Band gap and electron affinity of sheets that contain selenium

For 8 sheets that contain selenium I have computed the band gap and electron affinity with PBE, using Quantum ESPRESSO. The results are collected in the table below.

| crystal | band gap (eV) | electron affinity (eV) |
|---|---|---|
| As2Se2S | 1.874 | 3.7 |
| Pt2SnSe6 | 1.053 | 4.4 |
| Pt3Se2S4 | 1.603 | 4.5 |
| Hf3TeSe4S | 0.530 | 4.8 |
| Bi3SbTe3Se3 | 0.514 | 4.9 |
| Zr2Hf2TeSe3S4 | 0.352 | 5.2 |
| Sn2Se3S | 0.768 | 5.4 |
| GeSnSe4 | 0.262 | 5.5 |

No crystal in the table exceeds As2Se2S in band gap (1.874 eV), and none falls below GeSnSe4 (0.262 eV). There is a tendency, though not a strict one, for the band gap to decrease as the electron affinity increases. I note an exception in Sn2Se3S and Bi3SbTe3Se3. Although Sn2Se3S has a larger electron affinity (5.4 eV) than Bi3SbTe3Se3 (4.9 eV), its band gap of 0.768 eV is larger than the 0.514 eV found for Bi3SbTe3Se3. The mean band gap is 0.465 eV for the 3 crystals that contain tellurium and 1.112 eV for all the others.